For 15 crystals of two elements, the density and volume per atom below were computed with AM05 using ABINIT. The column of mean atomic mass is taken from the formula alone.

<table>
<tr><th>crystal</th><th>structure</th><th>mean atomic mass (u)</th><th>density (g/cm³)</th><th>volume per atom (Å³)</th></tr>
<tr><td>PtMo</td><td>WC type</td><td>145.52</td><td>16.18</td><td>14.93</td></tr>
<tr><td>PbSe</td><td>rock salt</td><td>143.09</td><td>8.29</td><td>28.67</td></tr>
<tr><td>InTe</td><td>rock salt</td><td>121.21</td><td>6.89</td><td>29.22</td></tr>
<tr><td>SnSb</td><td>CsCl type</td><td>120.23</td><td>7.66</td><td>26.05</td></tr>
<tr><td>PbS</td><td>rock salt</td><td>119.63</td><td>7.62</td><td>26.08</td></tr>
<tr><td>AgI</td><td>zinc blende</td><td>117.39</td><td>5.75</td><td>33.90</td></tr>
<tr><td>PdTe</td><td>NiAs type</td><td>117.01</td><td>9.18</td><td>21.17</td></tr>
<tr><td>TiTe2</td><td>CdI2 type</td><td>101.02</td><td>6.50</td><td>25.82</td></tr>
<tr><td>PbF2</td><td>fluorite</td><td>81.73</td><td>7.82</td><td>17.35</td></tr>
<tr><td>WSi2</td><td>I4/mmm</td><td>80.00</td><td>10.00</td><td>13.28</td></tr>
<tr><td>TiSe</td><td>NiAs type</td><td>63.42</td><td>6.40</td><td>16.46</td></tr>
<tr><td>SrO</td><td>rock salt</td><td>51.81</td><td>5.09</td><td>16.90</td></tr>
<tr><td>TiB2</td><td>P6/mmm</td><td>23.16</td><td>4.59</td><td>8.37</td></tr>
<tr><td>AlO</td><td>CsCl type</td><td>21.49</td><td>3.50</td><td>10.20</td></tr>
<tr><td>SiC</td><td>wurtzite</td><td>20.05</td><td>3.23</td><td>10.30</td></tr>
</table>

Of all entries, PtMo has the highest density, at 16.18 g/cm³, while SiC has the lowest, at 3.23 g/cm³. In most pairs of crystals, the one with the higher mean atomic mass also has the higher density. InTe goes against this: its mean atomic mass is higher than that of WSi2 (121.21 u against 80.00 u), yet its density is lower (6.89 g/cm³ against 10.00 g/cm³). Although the atoms of InTe are heavier, its volume per atom of 29.22 Å³, against 13.28 Å³ for WSi2, makes it the less dense of the two. SnSb and PdTe form one more exception, as SnSb has the higher mean atomic mass of the two (120.23 u and 117.01 u) but a lower density (7.66 g/cm³ and 9.18 g/cm³). Volume per atom is 26.05 Å³ for SnSb and 21.17 Å³ for PdTe. This difference is why SnSb is less dense despite its heavier atoms. Similar in mean atomic mass, at 145.52 u and 143.09 u, PtMo and PbSe differ clearly in density, at 16.18 g/cm³ and 8.29 g/cm³.